# The work function and mean nearest-neighbour distance of films with (11-20) faces that contain tellurium

Each row of the table is one of 8 films with (11-20) faces that contain tellurium. The work function and mean nearest-neighbour distance are given for each. The calculations used r2SCAN and were run in the unnamed plane-wave code.

```
crystal	crystal structure	film	work function (eV)	mean nearest-neighbour distance (Å)
PbTe(11-20)	–	11 Å, Pb at the surface	4.367	3.1500
ScTe(11-20)	NiAs type	18.2 Å	3.379	2.9062
Sb3Te2(11-20)	R-3m	10.5 Å	4.792	2.8843
AuPd2Te6(11-20)	P-31m	14.2 Å	4.634	2.6800
Pd2Te3(11-20)	R-3	10.6 Å	5.035	2.6711
Cd4TeS3(11-20)	R-3m	9.7 Å	5.003	2.6657
RhTe2(11-20)	CdI2 type	9.8 Å	5.070	2.5747
NiTe(11-20)	NiAs type	7.9 Å	4.683	2.5179
```

For RhTe2(11-20) the work function is 5.070 eV. No crystal in the table goes above that. For ScTe(11-20) it is 3.379 eV, and none goes below. Now compare mean nearest-neighbour distance and work function. Crystals with a larger mean nearest-neighbour distance mostly have a smaller work function. This is a tendency, not a strict rule. Here is a case that breaks the rule. Pd2Te3(11-20) has a mean nearest-neighbour distance of 2.6711 Å, NiTe(11-20) one of 2.5179 Å. So the mean nearest-neighbour distance is larger for Pd2Te3(11-20). Its work function is 5.035 eV, though, and that is larger than 4.683 eV for NiTe(11-20).